The table lists surface energy, electron affinity, band gap and ionisation energy for 15 films with (11-20) faces, calculated with PBE in GPAW 26.7.0.

| crystal | crystal structure | film | surface energy (J/m²) | electron affinity (eV) | band gap (eV) | ionisation energy (eV) |
|---|---|---|---|---|---|---|
| CsRbI2(11-20) | R-3m | 8.1 Å | 0.15 | 1.83 | 3.2 | 5.01 |
| RbKH2(11-20) | R-3m | 6.2 Å | 0.28 | 1.14 | 2.1 | 3.27 |
| CsGeBr3(11-20) | R3m | 16.0 Å | 0.04 | 3.53 | 2.0 | 5.57 |
| SrCeO3(11-20) | P3m1 | 3.9 Å | 0.68 | 2.56 | 1.9 | 4.47 |
| Al3InP4(11-20) | P3m1 | 7.9 Å | 0.68 | 3.79 | 1.9 | 5.67 |
| InAuTeSe(11-20) | R3m | 4.5 Å | 0.06 | 3.76 | 1.8 | 5.61 |
| Zn2TeSe(11-20) | R3m | 6.3 Å | 0.27 | 3.73 | 1.7 | 5.46 |
| MgZn2HgO4(11-20) | P3m1 | 5.0 Å | 0.70 | 4.39 | 1.2 | 5.62 |
| ZnHgSeS(11-20) | R3m | 8.3 Å | 0.22 | 4.56 | 1.2 | 5.76 |
| Li3P(11-20) | P6_3/mmc | 10.6 Å | 0.74 | 3.21 | 1.0 | 4.16 |
| SrZn2As2(11-20) | P-3m1 | 8.5 Å | 0.53 | 3.11 | 0.8 | 3.89 |
| Sn2TeSe(11-20) | R-3m | 8.8 Å | 0.19 | 3.91 | 0.7 | 4.59 |
| Ge2SnTe2Se(11-20) | P3m1 | 6.3 Å | 0.32 | 4.24 | 0.6 | 4.85 |
| SnPb2SeS2(11-20) | P3m1 | 6.4 Å | 0.37 | 3.84 | 0.6 | 4.40 |
| Ga2CS(11-20) | R3m | 5.3 Å | 1.07 | 4.42 | 0.5 | 4.91 |

CsRbI2(11-20) has the largest band gap in the table, 3.2 eV, and Ga2CS(11-20) the smallest, 0.5 eV. Where the band gap is larger, the electron affinity is usually smaller. Al3InP4(11-20) does not fit this trend. Its band gap is larger than that of SrZn2As2(11-20) (1.9 eV against 0.8 eV), yet its electron affinity is larger (3.79 eV against 3.11 eV). ZnHgSeS(11-20) is also an exception. Its band gap is larger than that of SnPb2SeS2(11-20) (1.2 eV against 0.6 eV), yet its electron affinity is larger (4.56 eV against 3.84 eV).